Calculated band gaps of crystals that contain zinc

We calculated the band gaps of 13 crystals that contain zinc with HSE06, running Quantum ESPRESSO 7.5, and the values are set out in the table below. Relaxation of the crystal structures had been carried out earlier, with PBEsol. The mean atomic mass was not a result of the calculations. It followed directly from the formula.

| crystal | structure | band gap (eV) | mean atomic mass (u) |
|---|---|---|---|
| ZnAu2SiS4 | I-4 | 1.63 | 77 |
| Ba2ZnWO6 | Fm-3m | 4.00 | 62 |
| HfZnO3 | R-3 | 5.72 | 58 |
| Rb2ZnNiCl6 | P-3m1 | 3.66 | 51 |
| ZnS | wurtzite | 3.40 | 49 |
| ZnO | wurtzite | 2.35 | 41 |
| ZnO | rock salt | 2.54 | 41 |
| LiZnPS4 | I-4 | 3.80 | 33 |
| VZnO3 | Cmcm | 3.71 | 33 |
| Li2ZnSiS4 | I-4 | 4.37 | 29 |
| BaZnFeH6 | F-43m | 2.49 | 29 |
| MgV2ZnO6 | Amm2 | 3.72 | 29 |
| K2ZnC2O6 | R-3m | 4.90 | 24 |

- The values of the mean atomic mass were scattered without a clear pattern when set against the band gap.
- Of all the crystals listed, HfZnO3 had the largest band gap and ZnAu2SiS4 the smallest.
- With a band gap of 3.66 eV for Rb2ZnNiCl6 and 3.72 eV for MgV2ZnO6, the two were almost equal in this respect, yet their mean atomic mass differed clearly, at 51 u against 29 u.